**Minimum direct gap and effective electron mass across crystals that contain hydrogen**

The table lists the minimum direct gap and effective electron mass of 10 crystals that contain hydrogen, which we calculate with GLLB-SC in GPAW. All crystal structures are relaxed beforehand with r2SCAN+D3(BJ). Only the mean atomic mass derives from the formula itself, not from the calculations.

| crystal | minimum direct gap (eV) | electron mass (mₑ) | mean atomic mass (u) |
|---|---|---|---|
| ScHO2 (Cmc2_1) | 7.73 | 1.805 | 19 |
| H2SeO3 (P1) | 7.29 | 1.246 | 21 |
| H2S (P4_2nm) | 7.68 | 0.841 | 11 |
| ScH4NF4 (I4/mcm) | 10.62 | 0.653 | 14 |
| CaH2O2 (P-3m1) | 8.32 | 0.556 | 15 |
| MgH2O2 (P-3m1) | 8.37 | 0.507 | 12 |
| H2O (P4_2nm) | 9.88 | 0.500 | 6 |
| SnH4N2F2 (C2/m) | 5.44 | 0.473 | 21 |
| ZnH2O2 (P-3m1) | 5.28 | 0.391 | 20 |
| CdH2O2 (P-3m1) | 4.20 | 0.386 | 29 |

ScH4NF4 has the largest minimum direct gap in the table (10.62 eV), and CdH2O2 has the smallest minimum direct gap (4.20 eV). The data show a broad trend in which the minimum direct gap is smaller where the mean atomic mass is higher. ScH4NF4 departs from this trend: its mean atomic mass is higher than that of H2S (14 u against 11 u), yet its minimum direct gap is larger (10.62 eV against 7.68 eV).